**Table of minimum optical phonon frequency, volume per atom and maximum zone-centre phonon frequency without LO shift for crystals that contain gallium**

I calculated minimum optical phonon frequency, volume per atom and maximum zone-centre phonon frequency without LO shift for 14 crystals that contain gallium with PBE, using VASP 6.6.1. The results are collected in the table below.

```
crystal,structure,min. optical phonon at Γ (cm⁻¹),volume per atom (Å³),"max. phonon at Γ, no LO shift (cm⁻¹)"
TiGa3N4,Pm-3m,141,9.961,531.7
AlGaF6,R-3,104,11.999,652.4
AlGa2BiN4,Pm,83,13.410,665.2
GaSbN2,R3m,59,17.128,633.5
AlGa3As2P2,Cm,66,22.226,414.7
Al2Ga3As5,I-4m2,61,23.684,373.3
Ga3AlAs4,P3m1,49,23.695,353.8
CaGa2As2,R-3m,69,23.735,263.7
ScGa2InSe6,P-3m1,16,25.686,234.8
GaSbAs2,R3m,29,30.076,262.2
LiGaTe2,I-42d,48,30.771,301.8
GaIn4Sb3P2,R3m,28,31.019,315.8
Ga2InSb3,Imm2,44,32.070,202.6
GaIn3Bi2As2,R3m,24,33.125,192.8
```

Of all the crystals, TiGa3N4 has the highest minimum optical phonon frequency, at 141 cm⁻¹, and ScGa2InSe6 has the lowest, at 16 cm⁻¹. Crystals with a higher minimum optical phonon frequency mostly have a smaller volume per atom. This does not hold for Ga2InSb3 and ScGa2InSe6. Although Ga2InSb3 has the higher minimum optical phonon frequency (44 cm⁻¹ against 16 cm⁻¹), its volume per atom of 32.070 Å³ is larger than that of ScGa2InSe6, 25.686 Å³. Comparing CaGa2As2 with GaSbN2 gives another exception. CaGa2As2 has the higher minimum optical phonon frequency, 69 cm⁻¹ compared with 59 cm⁻¹. Its volume per atom, however, is larger, with 23.735 Å³ for CaGa2As2 and 17.128 Å³ for GaSbN2. The 3 crystals that contain nitrogen have a mean minimum optical phonon frequency of 94 cm⁻¹. The others have a mean of 49 cm⁻¹.